For 8 films that contain ruthenium, the mean nearest-neighbour distance and surface energy were calculated with PET-OMAD-S using UPET, and the results are collected in the table below.

```
crystal,crystal structure,film,mean nearest-neighbour distance (Å),surface energy (J/m²)
V2Ru3Ge2(11-20),R3m,8.3 Å,2.4382,2.2
Rh4Ru3(100),C2/m,8.9 Å,2.5802,2.8
ScHfRu2(110),P4/mmm,9.1 Å,2.6831,2.3
TiRu(110),CsCl type,4.4 Å,2.5090,2.4
Mg3Ru2(001),P4_132,7.0 Å,2.6011,1.4
TiTaAl2Ru4(11-20),R-3m,4.3 Å,2.5006,2.6
TiRu2Sn(110),Heusler,4.4 Å,2.4963,2.0
Al4RuMo(010),Cmmm,8.5 Å,2.5740,1.3
```

Of the crystals listed, Rh4Ru3(100) has the highest surface energy, at 2.8 J/m², and Al4RuMo(010) the lowest surface energy, at 1.3 J/m². Within this set, knowing the surface energy of a crystal says little about its mean nearest-neighbour distance.